**Mean nearest-neighbour distance and shear modulus of crystals of 5 elements**

The table below lists the mean nearest-neighbour distance and shear modulus of 10 crystals of 5 elements, as calculated with SevenNet-l3i5+D3(BJ) in SevenNet.

| crystal | structure | mean nearest-neighbour distance (Å) | shear modulus (GPa) |
|---|---|---|---|
| InBi2SbTe4S2 | Pm | 2.87 | 16.36 |
| Al2GaInSbAs3 | Cm | 2.51 | 24.49 |
| Zn2Cd2TeSe2S | R3m | 2.51 | 14.36 |
| WMo3Te2SeS5 | Pm | 2.46 | 20.44 |
| La4Lu2ScAlO12 | Cm | 2.13 | 52.89 |
| Y2AlGa3In2O12 | R3 | 2.03 | 68.28 |
| NaLiNbSbO6 | R3 | 2.01 | 81.98 |
| ScTaNbAlO8 | Cm | 1.91 | 55.30 |
| RbK2Ta3B2O12 | Amm2 | 1.85 | 61.76 |
| Sr3TaGa3Si2O14 | P321 | 1.85 | 45.47 |

As a rule, the crystals with the larger mean nearest-neighbour distance are those with the lower shear modulus. This does not hold for Y2AlGa3In2O12 and Sr3TaGa3Si2O14. The mean nearest-neighbour distance of Y2AlGa3In2O12 is larger (2.03 Å against 1.85 Å), but its shear modulus is higher (68.28 GPa against 45.47 GPa).